We calculate the band gaps of 11 crystals of space group C2/m with r2SCAN+rVV10, running VASP 6.6.1, and collect the results in this table. We take the crystal structures from relaxations carried out with PBE+D3(BJ). The formula alone fixes the mean atomic mass, so this column is not a calculated result.

<table>
<tr><th>crystal</th><th>mean atomic mass (u)</th><th>band gap (eV)</th></tr>
<tr><td>HfPtS4</td><td>84</td><td>0.60</td></tr>
<tr><td>GaSe</td><td>74</td><td>0.82</td></tr>
<tr><td>CdSbSe3</td><td>94</td><td>0.82</td></tr>
<tr><td>HfSn4S10</td><td>65</td><td>1.04</td></tr>
<tr><td>Sb2S3</td><td>68</td><td>1.02</td></tr>
<tr><td>PtSnSe4</td><td>105</td><td>0.00</td></tr>
<tr><td>CdSbTe3</td><td>123</td><td>0.00</td></tr>
<tr><td>Pt3Se4S2</td><td>107</td><td>0.00</td></tr>
<tr><td>LiGaCl4</td><td>36</td><td>3.67</td></tr>
<tr><td>Sn2Se3S</td><td>84</td><td>0.77</td></tr>
<tr><td>HfPtSe4</td><td>115</td><td>0.00</td></tr>
</table>

For the 4 crystals that contain platinum, the band gap averages 0.15 eV, compared with 1.16 eV for the rest. A larger band gap generally goes with a lower mean atomic mass in this table. CdSbSe3 breaks the pattern relative to HfPtS4. Its band gap is larger (0.82 eV against 0.60 eV), while its mean atomic mass is higher (94 u against 84 u).